Unnamed-code calculations with r2SCAN gave the minimum direct gap, mean nearest-neighbour distance and formation energy of the 10 crystals that contain sulfur set out in the table. Unlike the other columns, the mean atomic mass is not a computed quantity but follows from the formula.

```
crystal            minimum direct gap (eV)  mean nearest-neighbour distance (Å)  mean atomic mass (u)  formation energy (eV/atom)
TiZnCu2S4 (I-4)                      1.245                                2.298                  46.1                     -0.9252
Sn4PbTe2S3 (R3m)                     0.309                                2.922                 103.3                     -0.3903
Mg6TeSeS4 (P3m1)                     1.866                                2.486                  40.1                     -1.4963
Be2InCuS4 (I-42m)                    2.060                                2.206                  40.6                     -0.8984
BaHfS3 (P6_3/mmc)                    0.476                                2.718                  82.4                     -2.1026
CdHgS2 (R3m)                         0.511                                2.552                  94.3                     -0.5247
YCuS2 (Pnma)                         1.472                                2.383                  54.1                     -1.5680
MgZnSeS (P3m1)                       2.326                                2.431                  50.2                     -1.1852
Cd6TeSe2S3 (Cm)                      0.946                                2.600                  88.0                     -0.7440
SrCu2S2 (I4/mmm)                     1.441                                2.540                  55.8                     -1.0774
```

On the whole, crystals with a higher mean atomic mass have a smaller minimum direct gap. The tendency is not without exceptions. It does not hold for YCuS2 against TiZnCu2S4: mean atomic mass 54.1 u against 46.1 u, but minimum direct gap 1.472 eV against 1.245 eV, so the minimum direct gap of YCuS2 is larger. Averaged over the 3 crystals that contain selenium, the minimum direct gap is 1.713 eV. For the remainder the average is 1.073 eV.